Calculations with LDA, run in SIESTA, provide the maximum atomic spin moments of the 19 crystals of four elements below. The crystal structures come from an earlier relaxation with a different method, PBEsol. The formula gives the mean atomic mass directly. It is not an outcome of the calculations.

```
crystal,mean atomic mass (u),max. spin moment of an atom (μB)
FeCoNiCu (Pmm2),59.25,2.46
Mn2Co2SiGe (P-6m2),54.74,2.15
TiTa8AlC6 (P-6m2),99.66,0.00
Hf2TiNbO8 (P-42m),52.15,0.00
FeNiAsBr (P3m1),67.34,2.20
Fe4Co2NiPd (P4mm),63.29,2.77
TaMnSe2O2 (Cmmm),70.97,3.56
HfTi3CrN5 (I4mm),44.41,2.31
BaHfCoO4 (I4mm),62.68,1.25
Ti2Ta2Co5Ni (P4mm),81.10,0.01
Ba2TiMnSe6 (P-3m1),85.13,2.71
MnFeNi9Pd (Amm2),62.12,2.88
Ba2TaRuO6 (P4/mmm),65.27,0.58
Mn3Co2IrGe6 (Cmmm),75.89,1.77
CaCo2AsP (I4mm),52.77,0.50
LiFePO4 (Pnma),22.54,3.55
ZrTiMo2O8 (C222),38.25,1.24
VMnInB2 (C2/m),48.46,0.00
Co5NiSi3Ge3 (Imm2),54.63,0.37
```

The maximum atomic spin moment hardly differs between TaMnSe2O2 and LiFePO4, at 3.56 μB and 3.55 μB, while the mean atomic mass differs clearly, at 70.97 u and 22.54 u. No clear pattern connects the maximum atomic spin moments in this table with the mean atomic masses. The mean maximum atomic spin moment is 2.77 μB for the 5 crystals that contain iron and 1.18 μB for all other entries.